### Crystals that contain hafnium: band gaps

The band gaps shown for these 8 crystals that contain hafnium come from PW91 calculations run in GPAW. The crystal structures were relaxed with PBEsol beforehand. The mean atomic mass is not a calculated result but follows from the formula.

| crystal | mean atomic mass (u) | band gap (eV) |
|---|---|---|
| HfCu (CsCl type) | 121 | 0.0 |
| Hf3Co3SiGe2 (P-62m) | 98 | 0.0 |
| HfTiSiGe (Pm) | 82 | 0.0 |
| ZrHfSiGeS2 (P-4m2) | 72 | 0.0 |
| KHf2BiO6 (Amm2) | 70 | 3.6 |
| Hf3Si3N8 (C2) | 52 | 1.8 |
| HfGeSn2O8 (P2/m) | 51 | 1.6 |
| HfTiO4 (I4_1md) | 48 | 2.3 |

Crystals that contain oxygen, 3 in number, average 2.5 eV in band gap. The remaining ones average 0.4 eV. The band gap mostly falls as the mean atomic mass rises across the table. Compared with HfGeSn2O8, KHf2BiO6 has the higher mean atomic mass (70 u against 51 u) and still the larger band gap (3.6 eV against 1.6 eV).